## Density of states near the Fermi level, maximum shift of a host atom and outward shift of the neighbours in point defects in crystals that contain antimony

Here we look at 6 point defects in crystals that contain antimony. The table shows their density of states near the Fermi level, maximum shift of a host atom and outward shift of the neighbours. We calculated these values with PBEsol, using VASP.

```
crystal     crystal structure                                     defect  DOS within 0.4 eV of the Fermi level (states/eV per atom)  max. shift of a host atom (Å)  mean outward shift of neighbours (Å)
Ga3SbP2                  P3m1  P vacancy (site 2 of 2), cell of 23 atoms                                                       0.14                          0.526                                  -0.2
AlInSbAs                  R3m               Al vacancy, cell of 27 atoms                                                       0.41                          0.474                                  -0.2
Hf2GaSb3                P-4m2               Hf vacancy, cell of 23 atoms                                                       0.48                          0.188                                   0.0
Ru3Sb              Cu3Au type        Sb-on-Ru antisite, cell of 32 atoms                                                       1.35                          0.181                                   0.0
Na2Zn2SbAs               P4mm        Sb-on-As antisite, cell of 24 atoms                                                       0.08                          0.163                                   0.0
FeNi6Sb                P4/mmm               Fe vacancy, cell of 31 atoms                                                       0.89                          0.059                                   0.0
```

Which crystal has the largest maximum shift of a host atom? The answer is the P vacancy in Ga3SbP2, with 0.526 Å. The smallest maximum shift of a host atom is found for the Fe vacancy in FeNi6Sb, with 0.059 Å. A pattern appears when we sort by outward shift of the neighbours. As the outward shift of the neighbours becomes larger, the maximum shift of a host atom mostly becomes smaller. Some crystals may break the pattern.